For 12 crystals of space group I-4m2, the basal-plane phonon-limited electron mobility at 300 K, phonon-limited hole mobility at 300 K and elastic constant C44 given here were calculated with r2SCAN, using VASP 6.6.1. The mobility also draws on other calculations: HSE06 bands from VASP, and GGA electron–phonon couplings from Quantum ESPRESSO.

```
crystal    basal-plane phonon-limited electron mobility at 300 K (cm²/(V s))  hole mobility at 300 K (cm²/(V s))  C44 (GPa)
Al2GaAs3                                                              399.97                              244.78       61.2
AlIn2AsP2                                                            2768.06                              311.32       47.0
Al3SbAs2                                                              425.41                              569.05       51.1
Al2GaSb3                                                             4159.96                              596.47       41.7
AlGa2P3                                                               301.27                              180.87       67.1
In3AsP2                                                              6342.34                              216.45       43.4
Al2BAsP2                                                              586.12                              415.98       70.1
Al2GaP3                                                               413.09                              139.43       63.1
Al3As2P                                                               485.36                              184.69       61.1
AlGa2Sb3                                                            13454.45                              758.93       41.9
AlGa2As3                                                             5042.80                              310.61       58.0
Al3AsP2                                                               507.62                              150.61       64.4
```

The basal-plane phonon-limited electron mobility at 300 K and the elastic constant C44 tend to move in opposite directions: a higher basal-plane phonon-limited electron mobility at 300 K usually comes with a lower elastic constant C44. Al2BAsP2 goes against this trend. Its basal-plane phonon-limited electron mobility at 300 K is higher than that of Al2GaAs3, 586.12 cm²/(V s) against 399.97 cm²/(V s). Yet its elastic constant C44 is higher, 70.1 GPa against 61.2 GPa. The 3 crystals that contain antimony have a mean elastic constant C44 of 44.9 GPa, and the others one of 59.5 GPa. Moving one element down its group gives the series AlGa2P3 67.1 GPa, AlGa2As3 58.0 GPa, AlGa2Sb3 41.9 GPa, and along it the elastic constant C44 drops with each step.